For 11 crystals that contain silicon, the volume per atom and density are given in the following table. The values were obtained from calculations with r2SCAN+rVV10 in the unnamed plane-wave code.

<table>
<tr><th>crystal</th><th>structure</th><th>volume per atom (Å³)</th><th>density (g/cm³)</th></tr>
<tr><td>Zn4SiGeSn2O12</td><td>R3</td><td>10.0</td><td>6.6</td></tr>
<tr><td>Co4SiGe</td><td>P-6m2</td><td>10.7</td><td>8.7</td></tr>
<tr><td>ZrSiC2</td><td>Cm</td><td>12.9</td><td>4.6</td></tr>
<tr><td>TiSi2</td><td>Cmcm</td><td>14.1</td><td>4.1</td></tr>
<tr><td>NiPdSi4</td><td>P4/mmm</td><td>14.4</td><td>5.3</td></tr>
<tr><td>Co2Pt3Si10</td><td>I4/mmm</td><td>14.4</td><td>7.6</td></tr>
<tr><td>ThCoSi3</td><td>I4mm</td><td>16.2</td><td>7.7</td></tr>
<tr><td>Si2Ge2PbC</td><td>P3m1</td><td>18.7</td><td>6.2</td></tr>
<tr><td>SiGe2C</td><td>P-6m2</td><td>22.2</td><td>3.5</td></tr>
<tr><td>Th2SiGe</td><td>Pmc2_1</td><td>24.9</td><td>9.4</td></tr>
<tr><td>SrSiP2</td><td>P3m1</td><td>26.1</td><td>2.8</td></tr>
</table>

The volume per atom ranges from 10.0 Å³ for Zn4SiGeSn2O12 to 26.1 Å³ for SrSiP2. In this table, volume per atom and density are not related in any clear way. Density equals mean atomic mass divided by volume per atom. With the mass in u and the volume in Å³, a factor of 1.6605 converts the quotient to g/cm³.